Ionisation energy and minimum direct gap of films with (100) faces

Below are 13 films with (100) faces. For each, the table gives ionisation energy and minimum direct gap as calculated with HSE06@PBE in GPAW 26.7.0. Before these calculations, all structures had been relaxed with PBEsol.

```json
[
  {"crystal": "Al2O3(100)", "crystal structure": "C2/m", "film": "22.9 Å", "ionisation energy (eV)": 8.1, "minimum direct gap (eV)": 6.43},
  {"crystal": "BaTa2O6(100)", "crystal structure": "Pbam", "film": "6.1 Å", "ionisation energy (eV)": 6.9, "minimum direct gap (eV)": 5.32},
  {"crystal": "CdSO4(100)", "crystal structure": "Pmn2_1", "film": "13.0 Å", "ionisation energy (eV)": 9.0, "minimum direct gap (eV)": 5.26},
  {"crystal": "LaNbSi2O8(100)", "crystal structure": "I-4m2", "film": "10.3 Å", "ionisation energy (eV)": 8.1, "minimum direct gap (eV)": 4.46},
  {"crystal": "Zn2GeSn2O8(100)", "crystal structure": "C2/m", "film": "5.2 Å", "ionisation energy (eV)": 8.4, "minimum direct gap (eV)": 4.10},
  {"crystal": "KNa2H3S3(100)", "crystal structure": "–", "film": "11 Å, K at the surface", "ionisation energy (eV)": 4.8, "minimum direct gap (eV)": 3.90},
  {"crystal": "PbCl2(100)", "crystal structure": "Pnma", "film": "7.5 Å", "ionisation energy (eV)": 6.4, "minimum direct gap (eV)": 3.76},
  {"crystal": "Ca2SnO4(100)", "crystal structure": "Pbam", "film": "8.6 Å", "ionisation energy (eV)": 6.9, "minimum direct gap (eV)": 3.31},
  {"crystal": "AlGa2As2P(100)", "crystal structure": "I-4m2", "film": "7.9 Å", "ionisation energy (eV)": 5.6, "minimum direct gap (eV)": 2.27},
  {"crystal": "Ga3SbAs2(100)", "crystal structure": "Imm2", "film": "8.2 Å", "ionisation energy (eV)": 5.1, "minimum direct gap (eV)": 1.61},
  {"crystal": "Ga3AsP2(100)", "crystal structure": "I-4m2", "film": "5.8 Å", "ionisation energy (eV)": 5.6, "minimum direct gap (eV)": 1.42},
  {"crystal": "Te8Se(100)", "crystal structure": "C2", "film": "7.4 Å", "ionisation energy (eV)": 5.1, "minimum direct gap (eV)": 1.30},
  {"crystal": "TeSe5(100)", "crystal structure": "C2", "film": "15.8 Å", "ionisation energy (eV)": 5.8, "minimum direct gap (eV)": 1.06}
]
```

For minimum direct gap, the top value is 6.43 eV, for Al2O3(100). The bottom value is 1.06 eV, for TeSe5(100). There is a tendency here. Crystals with a higher ionisation energy usually have a larger minimum direct gap.

Compare TeSe5(100) with KNa2H3S3(100). TeSe5(100) has the higher ionisation energy (5.8 eV against 4.8 eV), but its minimum direct gap is smaller (1.06 eV against 3.90 eV). Zn2GeSn2O8(100) and BaTa2O6(100) do not follow the trend either. The ionisation energy of Zn2GeSn2O8(100) (8.4 eV) is higher than that of BaTa2O6(100) (6.9 eV), but the minimum direct gap of Zn2GeSn2O8(100) (4.10 eV) is smaller than the minimum direct gap of BaTa2O6(100) (5.32 eV). Mean minimum direct gap: 4.81 eV for the 6 crystals that contain oxygen, 2.19 eV for the rest.